Formation energy, density and mean nearest-neighbour distance of crystals that contain niobium

This brief covers 18 crystals that contain niobium. Their formation energy, density and mean nearest-neighbour distance were calculated with PBEsol, run in VASP. The mean atomic mass is not a calculated result but follows from the formula.

```
crystal     structure  formation energy (eV/atom)  density (g/cm³)  mean atomic mass (u)  mean nearest-neighbour distance (Å)
NbAlO4         P2_1/c                     -2.7209             5.42                  30.6                               1.9164
NbAlO4           C2/c                     -2.8955             5.42                  30.6                               1.8537
Na2NbCuO4       P-6m2                     -1.6760             4.18                  33.3                               2.0131
Zr2NbSiO8         I-4                     -3.1031             5.70                  36.0                               1.8562
TiNbSi2          Cmmm                     -0.5047             5.49                  49.2                               2.5601
Sc5Nb            Pmm2                      0.0874             4.01                  52.9                               2.9040
KLaHfNbO6       F-43m                     -3.0594             6.85                  54.5                               2.1732
NbIr2RuO8        Imm2                     -1.4146             8.99                  58.9                               1.9706
TiTaNbC3           Pm                     -0.7838             9.29                  59.6                               2.1804
TiTaNbN3         Pmm2                     -1.4459             9.78                  60.6                               2.1773
Nb6CN2          P-31c                     -0.9490             8.27                  66.4                               2.1516
Ta3Nb5N8         P3m1                     -1.3722            10.91                  70.0                               2.2138
HfNbSiC           R3m                     -0.6292             8.91                  77.9                               2.3355
Ta3NbC4          C2/m                     -0.6662            12.93                  85.5                               2.2186
NbMo4            R-3m                      0.3331             9.80                  95.3                               2.6666
NbIr2MoSi2     Pmn2_1                     -0.7351            12.16                 104.9                               2.4480
HfNb3            P2/m                      0.0481            10.35                 114.3                               2.8182
NbW2        CdI2 type                     -0.0698            15.76                 153.5                               2.7556
```

The largest mean nearest-neighbour distance belongs to Sc5Nb and the smallest mean nearest-neighbour distance to NbAlO4 (C2/c). Where the mean nearest-neighbour distance is larger, the formation energy is mostly higher too. KLaHfNbO6 and NbIr2RuO8 run against this: KLaHfNbO6 has the larger mean nearest-neighbour distance (2.1732 Å against 1.9706 Å), yet its formation energy is lower, -3.0594 eV/atom against -1.4146 eV/atom.